**Transverse speed of sound, mean nearest-neighbour distance and shear modulus across crystals that contain germanium**

For 11 crystals that contain germanium, the transverse speed of sound, mean nearest-neighbour distance and shear modulus below were calculated with PET-MAD-S 1.6+D3(BJ) in UPET.

\begin{tabular}{lrrrr}
\hline
crystal & structure & transverse speed of sound (km/s) & mean nearest-neighbour distance (Å) & shear modulus (GPa) \\
\hline
Si4GeC5 & I-4m2 & 6.7 & 1.89 & 173 \\
Si3Ge3N8 & R-3m & 6.2 & 1.87 & 213 \\
GeC & P6\_3mc & 5.0 & 1.97 & 151 \\
HfSi4GeN8 & F-43m & 4.9 & 1.88 & 144 \\
MgGeO3 & R-3 & 4.7 & 1.89 & 109 \\
Mg2Ge & antifluorite & 3.9 & 2.74 & 48 \\
ZrZn4SiGeSnN8 & P1 & 3.7 & 1.89 & 79 \\
La6Ag2SiGeS14 & P3 & 2.5 & 2.47 & 31 \\
Cd2SiGeAs4 & I-4 & 2.4 & 2.44 & 31 \\
HfPtGe & half-Heusler & 2.1 & 2.64 & 56 \\
Cd2Cu3AgGe2Te8 & C2 & 1.7 & 2.61 & 18 \\
\hline
\end{tabular}

- The shear modulus ranges from 18 GPa for Cd2Cu3AgGe2Te8 to 213 GPa for Si3Ge3N8.
- Shear modulus and transverse speed of sound mostly rise together here.
- HfPtGe runs against this: its shear modulus is higher than that of La6Ag2SiGeS14 (56 GPa against 31 GPa), but its transverse speed of sound is lower (2.1 km/s against 2.5 km/s).
- The shear modulus averages 145 GPa over the 3 crystals that contain nitrogen and 77 GPa over all others.